# Computed change in volume per atom and distance to the site's neighbours for a set of point defects in crystals that contain aluminium

The table below lists the change in volume per atom and distance to the site's neighbours of 10 point defects in crystals that contain aluminium, as calculated with r2SCAN in the unnamed plane-wave code.

| crystal | crystal structure | defect | change in volume (%) | mean distance to neighbours (Å) |
|---|---|---|---|---|
| Zr3AlIn2 | P4/mmm | Zn-doped, cell of 24 atoms | -0.3 | 3.005 |
| Al | hcp | Bi-doped, cell of 48 atoms | 2.8 | 2.978 |
| TaAl3 | I4/mmm | Pb-doped, cell of 36 atoms | 2.0 | 2.895 |
| AlRu | CsCl type | Pb-doped, cell of 32 atoms | 2.6 | 2.792 |
| AlIn4Sb5 | Cm | Ge-doped, cell of 30 atoms | -0.1 | 2.731 |
| AlCu | WC type | Li-doped, cell of 36 atoms | 0.4 | 2.681 |
| AlGa5Ru6 | Pmmm | 16.7% Cu | 0.2 | 2.675 |
| Al4Ga2As3P3 | P3m1 | Ge-doped, cell of 48 atoms | 0.3 | 2.461 |
| CaAl2O4 | P2_1/m | Pb-doped, cell of 28 atoms | 7.2 | 2.249 |
| Al2Ga3InN6 | Cm | 11.1% Ge | 0.8 | 1.903 |

Of the crystals listed, Zn-doped Zr3AlIn2 has the largest distance to the site's neighbours, 3.005 Å, and Al2Ga3InN6 with 11.1% Ge has the smallest distance to the site's neighbours, 1.903 Å. For the crystals listed here, the distance to the site's neighbours and the change in volume per atom appear to be unrelated.

For Zn-doped Zr3AlIn2 and Bi-doped Al, the distances to the site's neighbours agree closely (3.005 Å and 2.978 Å), while the change in volume per atom is -0.3 % for the first and 2.8 % for the second. Separating the 3 crystals that contain gallium from the others gives mean distances to the site's neighbours of 2.346 Å and 2.762 Å, respectively.